This table covers 12 crystals of four elements. Their density, mean nearest-neighbour distance and formation energy were obtained from calculations with PBEsol in VASP 6.6.1. Mean atomic masses in the table follow from the formulas and are not outputs of the calculations.

```
crystal              density (g/cm³)  mean nearest-neighbour distance (Å)  mean atomic mass (u)  formation energy (eV/atom)
Zr2SiGeO8 (Pmm2)               5.492                               1.9106                 34.26                     -2.5672
ZnAl4CuO8 (F-43m)              4.573                               1.9198                 26.06                     -2.5471
BaWP2O8 (C2/m)                 4.941                               1.6807                 42.59                     -2.3842
Si2GeSnO8 (P321)               2.852                               1.6823                 31.29                     -2.1799
Sr2ZnPdO4 (P4/mmm)             5.005                               2.0456                 51.38                     -1.7058
CrW2TeO12 (Imm2)               5.764                               1.8133                 46.20                     -1.6339
Ba2CaReS6 (I4/m)               4.804                               2.5392                 69.33                     -1.2681
InNi2AsO6 (R3)                 6.533                               1.9304                 40.31                     -1.1666
MgZn3CdSe5 (R3m)               4.980                               2.4724                 72.77                     -0.7323
Zr6AlCoSb (P-62m)              6.930                               2.7557                 83.89                     -0.4851
AlGaAu6Cl12 (R-3m)             6.193                               2.4264                 85.20                     -0.2054
In3AgSb2Se2 (P-4m2)            5.736                               2.6983                106.72                     -0.1893
```

The formation energy is highest for In3AgSb2Se2, with -0.1893 eV/atom, and lowest for Zr2SiGeO8, with -2.5672 eV/atom. In most pairs of crystals, the one whose mean atomic mass is higher also has the higher formation energy. Take Sr2ZnPdO4 and InNi2AsO6. The mean atomic mass of Sr2ZnPdO4 is higher, 51.38 u against 40.31 u, but its formation energy, -1.7058 eV/atom, is lower than that of InNi2AsO6, -1.1666 eV/atom. A mean formation energy of -2.0264 eV/atom applies to the 7 crystals that contain oxygen, while the rest average -0.5760 eV/atom.